**Table of mean nearest-neighbour distance and surface energy, films that contain hafnium**

The table lists mean nearest-neighbour distance and surface energy for 9 films that contain hafnium. All values were calculated with MACE-MPA-0 in MACE 0.3.16.

| crystal | crystal structure | film | mean nearest-neighbour distance (Å) | surface energy (J/m²) |
|---|---|---|---|---|
| HfO2(100) | P4_2/nmc | 14.4 Å | 2.0417 | 1.00 |
| HfAl3(100) | I4/mmm | 4.0 Å | 2.7835 | 1.58 |
| HfTiSiGe(010) | Pm | 9.2 Å | 2.5471 | 1.66 |
| Hf2CN(010) | Pmmn | 4.5 Å | 2.1536 | 1.82 |
| HfTiN(100) | Cmmm | 3.5 Å | 2.0856 | 1.91 |
| Hf4CN(010) | Cmmm | 7.5 Å | 2.1906 | 1.96 |
| HfTaC2(110) | P4/mmm | 4.5 Å | 2.1771 | 2.03 |
| Hf3Ti2C5(010) | Immm | 6.8 Å | 2.2236 | 2.03 |
| HfN(110) | rock salt | 7.9 Å | 2.1818 | 2.38 |

Sorting by mean nearest-neighbour distance gives no clear order in the surface energy. The surface energy is highest for HfN(110) (2.38 J/m²) and lowest for HfO2(100) (1.00 J/m²).

The crystals that contain nitrogen number 4. Their surface energy is 2.02 J/m² on average, against 1.66 J/m² for the others. The mean nearest-neighbour distance is almost equal for Hf2CN(010) (2.1536 Å) and HfN(110) (2.1818 Å). The surface energy is not: 1.82 J/m² for Hf2CN(010), 2.38 J/m² for HfN(110).